The table lists density and mean nearest-neighbour distance for 7 crystals that contain zirconium, calculated at the PBEsol level with GPAW. The mean atomic mass needs no calculation of the crystal and is derived from the formula alone.

| crystal | structure | density (g/cm³) | mean nearest-neighbour distance (Å) | mean atomic mass (u) |
|---|---|---|---|---|
| ZrHfTiGeO8 | P222 | 7.0 | 1.8907 | 43 |
| Zr2SeS3 | Imm2 | 4.3 | 2.5658 | 60 |
| ZrPtSi4 | Amm2 | 7.2 | 2.6196 | 66 |
| Zr2HfMoSi4 | Pmmm | 7.2 | 2.6463 | 71 |
| ZrHfAl2Pd2 | P-62m | 8.6 | 2.6640 | 89 |
| ZrAg | R-3m | 8.6 | 2.9592 | 100 |
| ZrPb2 | P2_1/m | 11.4 | 3.0585 | 169 |

The mean nearest-neighbour distances span 1.8907 Å (ZrHfTiGeO8) to 3.0585 Å (ZrPb2). Mean atomic masses and mean nearest-neighbour distances put the crystals in one and the same order.